Computed density of states near the Fermi level and outward shift of the neighbours for point defects in crystals that contain zirconium

Listed here are density of states near the Fermi level and outward shift of the neighbours for 13 point defects in crystals that contain zirconium. The values were obtained from calculations with r2SCAN in the unnamed code.

```
crystal,crystal structure,defect,DOS within 0.4 eV of the Fermi level (states/eV per atom),mean outward shift of neighbours (Å)
ZrHf2CN2,P3m1,"Hf-on-Zr antisite, cell of 24 atoms",0.272,0.0
ZrVC2,P4/mmm,"C vacancy (next to 2 V and 4 Zr), +1.5% biaxial strain in the (001) plane, cell of 31 atoms",0.425,0.1
Zr3TiPt4Si4,Pm,"Ti-on-Zr antisite (next to 6 Pt, 5 Si, 2 Ti and 2 Zr), cell of 24 atoms",0.315,0.0
Zr4WC5,R-3m,"C vacancy (site 2 of 3), cell of 29 atoms",0.263,0.1
Zr2Ta5C7,C2/m,"Zr-on-Ta antisite (site 3 of 3), cell of 28 atoms",0.275,0.0
Zr3HfCN3,Amm2,"N-on-C antisite, cell of 32 atoms",0.277,0.0
ZrZn3Ni2,P6/mmm,"Zr vacancy, cell of 35 atoms",0.602,0.0
Zr2Rh,I4/mcm,"Zr-on-Rh antisite, cell of 24 atoms",1.173,0.1
ZrTi3Si4,Cmc2_1,"Si vacancy (site 2 of 3), cell of 31 atoms",0.488,0.0
Zr4CN3,Pmmm,"N vacancy (site 1 of 2), cell of 31 atoms",0.312,0.1
Zr7HfN8,C2/m,"Zr vacancy (site 3 of 4), cell of 31 atoms",0.267,0.1
ZrTiNbN3,Imm2,"Zr-on-Nb antisite, cell of 30 atoms",0.376,0.0
Ba2ZrNbO6,P4/mmm,"O vacancy (next to 1 Nb and 1 Zr), cell of 29 atoms",0.271,0.0
```

The density of states near the Fermi level is highest for the Zr-on-Rh antisite in Zr2Rh and lowest for the C vacancy in Zr4WC5, with values of 1.173 states/eV per atom and 0.263 states/eV per atom respectively. Within this set, the outward shift of the neighbours and the density of states near the Fermi level vary without a clear connection.